Calculated values of the outward shift of the neighbours and maximum shift of a host atom for 13 zinc vacancies in crystals that contain tellurium are summarized below. The calculations used MACE-MPA-0 as implemented in MACE 0.3.16.

```
crystal     crystal structure                                                                                           defect  mean outward shift of neighbours (Å)  max. shift of a host atom (Å)
Zn2CdTe3                 P3m1                                                       Zn vacancy (site 2 of 2), cell of 23 atoms                                -0.118                          0.159
Mg2ZnCdTe4               P3m1                                                                     Zn vacancy, cell of 31 atoms                                -0.108                          0.220
MgZn5Te2S4               P3m1                                                       Zn vacancy (site 5 of 5), cell of 35 atoms                                 0.069                          0.176
Zn2TeSe                  P3m1                                                       Zn vacancy (site 5 of 6), cell of 35 atoms                                -0.177                          0.207
MgZnTe2                  P3m1                                                       Zn vacancy (site 2 of 2), cell of 31 atoms                                -0.109                          0.172
Zn4HgTe5                  R3m                                                       Zn vacancy (site 4 of 4), cell of 29 atoms                                -0.073                          0.160
MgZn2Te3                 Pmm2                                                       Zn vacancy (site 2 of 3), cell of 23 atoms                                -0.119                          0.184
Zn3TeO6                    R3                                                       Zn vacancy (site 1 of 3), cell of 39 atoms                                 0.118                          0.213
Mg3Zn5Te8                Pmm2                                                       Zn vacancy (site 1 of 3), cell of 31 atoms                                -0.108                          0.279
Zn3TeSeS                 P3m1  Zn vacancy (next to 3 Se and 1 Te), +0.75% biaxial strain in the (0001) plane, cell of 23 atoms                                -0.126                          0.262
Zn2TeS                    R3m                                              Zn vacancy (next to 3 S and 1 Te), cell of 27 atoms                                 0.066                          0.161
ZnTe              zinc blende                                                                     Zn vacancy, cell of 31 atoms                                -0.124                          0.124
Zn4Te3Se                  R3m                                                       Zn vacancy (site 4 of 4), cell of 31 atoms                                -0.171                          0.198
```

The values of the maximum shift of a host atom span a range between the Zn vacancy in ZnTe, at 0.124 Å, and the Zn vacancy in Mg3Zn5Te8, at 0.279 Å. The outward shift of the neighbours does not follow the maximum shift of a host atom in any evident way here.